Crystals of space group Fm-3m compared by volume per atom and density

The table lists the volume per atom and density of 14 crystals of space group Fm-3m, calculated with SevenNet-0 in SevenNet. The mean atomic mass is not a result of the calculations. It follows directly from the chemical formula.

```
crystal    mean atomic mass (u)  volume per atom (Å³)  density (g/cm³)
ZrCoF6                     33.0                 17.12             3.20
ZrCuF6                     33.6                 16.78             3.32
LaYTi2O6                   42.0                 12.10             5.76
Sr2VInO6                   43.7                 13.12             5.53
LaYTi2S6                   51.6                 19.48             4.40
BaTi2PbO6                  53.6                 12.82             6.94
Sr2CuBiO6                  54.4                 13.71             6.58
Sr2TaInO6                  56.7                 14.09             6.68
La2TiFeS6                  57.4                 19.21             4.96
Ba2NaReO6                  58.0                 14.91             6.46
TiAlBi2O6                  58.9                 11.93             8.20
Ba2SrIrO6                  65.0                 16.30             6.63
Sr2HfPbO6                  65.7                 14.93             7.30
LaYTi2Se6                  79.7                 24.03             5.51
```

With 24.03 Å³, LaYTi2Se6 has the largest volume per atom in the table, while TiAlBi2O6 has the smallest, 11.93 Å³. The density and the volume per atom tend to change in opposite directions: crystals with a higher density mostly have a smaller volume per atom. This does not hold for Sr2HfPbO6 and LaYTi2O6: Sr2HfPbO6 has the higher density of the two, 7.30 g/cm³ compared with 5.76 g/cm³, while its volume per atom of 14.93 Å³ is larger than the 12.10 Å³ of LaYTi2O6. Density is mean atomic mass over volume per atom. For Sr2HfPbO6 the volume per atom is larger than for LaYTi2O6, but its mean atomic mass, 65.7 u against 42.0 u, is larger by a greater factor, so Sr2HfPbO6 is the denser crystal. Ba2SrIrO6 and Sr2VInO6 form another exception. Although Ba2SrIrO6 has a higher density than Sr2VInO6 (6.63 g/cm³ and 5.53 g/cm³), the volume per atom of Ba2SrIrO6 (16.30 Å³) is larger than that of Sr2VInO6 (13.12 Å³). The atoms of Ba2SrIrO6 are heavier on average than those of Sr2VInO6 (65.0 u against 43.7 u). This is why Ba2SrIrO6 is denser despite taking up more volume per atom. Separating the 9 crystals that contain oxygen from the others gives mean volumes per atom of 13.77 Å³ and 19.32 Å³, respectively.